For 12 crystals of space group Pm we have calculated the transverse speed of sound, density and Poisson's ratio with PET-MAD-S 1.6, using UPET, and the results are collected in the following table.

| crystal | transverse speed of sound (km/s) | density (g/cm³) | Poisson's ratio |
|---|---|---|---|
| Ba7CaPb16 | 1.2 | 7.988 | 0.2746 |
| CuAg3Sb4S8 | 1.6 | 5.067 | 0.3412 |
| GaAuAsP | 1.7 | 7.078 | 0.3772 |
| In3Tl5C6 | 2.1 | 9.227 | 0.2878 |
| Nb4W3Mo | 2.3 | 12.489 | 0.3284 |
| InBSbAs | 2.3 | 5.854 | 0.3032 |
| TiPt3Si4 | 2.5 | 10.170 | 0.3186 |
| Al3GaSb3As | 2.6 | 4.434 | 0.2657 |
| ZrHf4TiN4 | 3.0 | 11.101 | 0.2651 |
| Al4Ga2In2As5N3 | 3.1 | 4.970 | 0.2760 |
| Zr3Hf5Si8 | 3.3 | 8.385 | 0.2282 |
| Si4GePbN8 | 4.0 | 5.022 | 0.2946 |

The highest density in the table belongs to Nb4W3Mo (12.489 g/cm³), the lowest to Al3GaSb3As (4.434 g/cm³). If one sorts the table by transverse speed of sound, the density shows no clear pattern along the list. Taking the 3 crystals that contain antimony on their own, we find a mean density of 5.118 g/cm³. For the remaining crystals the mean is 8.492 g/cm³.